Listed below are 17 films with (101) faces with their mean nearest-neighbour distance and work function. The values were calculated in the unnamed code at the PBE level.

| crystal | crystal structure | film | mean nearest-neighbour distance (Å) | work function (eV) |
|---|---|---|---|---|
| NaBi(101) | P4/mmm | 8.5 Å | 3.3619 | 3.57 |
| Na2Zn(101) | I4/mcm | 11.2 Å | 2.9278 | 2.73 |
| In2Ag(101) | I4/mcm | 4.4 Å | 2.9114 | 4.02 |
| Zr2Al(101) | I4/mcm | 8.5 Å | 2.8163 | 3.65 |
| CrSb2(101) | I4/mcm | 10.8 Å | 2.7528 | 4.34 |
| PtRh(101) | P4/mmm | 11.3 Å | 2.7316 | 5.39 |
| ZnPd(101) | P4/mmm | 17.7 Å | 2.6443 | 4.66 |
| TiCu(101) | P4/nmm | 16.6 Å | 2.5890 | 4.29 |
| KFe2As2(101) | I4/mmm | 3.6 Å | 2.5364 | 4.25 |
| Fe3Ni5Ru2(101) | – | 10 Å, Ru at the surface | 2.5087 | 5.18 |
| FeNi(101) | P4/mmm | 16.5 Å | 2.4929 | 4.89 |
| Co2Pt3Rh(101) | P4/mmm | 5.3 Å | 2.4812 | 5.27 |
| TiV4Si3(101) | I4/mcm | 8.5 Å | 2.4594 | 4.21 |
| CoIrSi4(101) | P4/mmm | 12.8 Å | 2.3064 | 4.98 |
| Ca3Cu2Cl2O4(101) | I4/mmm | 3.8 Å | 2.1830 | 5.27 |
| CuO(101) | P4_2/mmc | 12.8 Å | 1.9073 | 5.42 |
| FeO(101) | P4_2/mmc | 7.4 Å | 1.8845 | 4.59 |

The mean nearest-neighbour distance ranged from 1.8845 Å for FeO(101) to 3.3619 Å for NaBi(101). Crystals with a larger mean nearest-neighbour distance mostly had a smaller work function. One counterexample was PtRh(101), whose mean nearest-neighbour distance of 2.7316 Å was larger than that of TiV4Si3(101), at 2.4594 Å. Its work function, 5.39 eV, was nevertheless larger than the 4.21 eV found for TiV4Si3(101). Although Na2Zn(101) and In2Ag(101) were almost equal in mean nearest-neighbour distance (2.9278 Å and 2.9114 Å), their work function was not: 2.73 eV for Na2Zn(101) and 4.02 eV for In2Ag(101).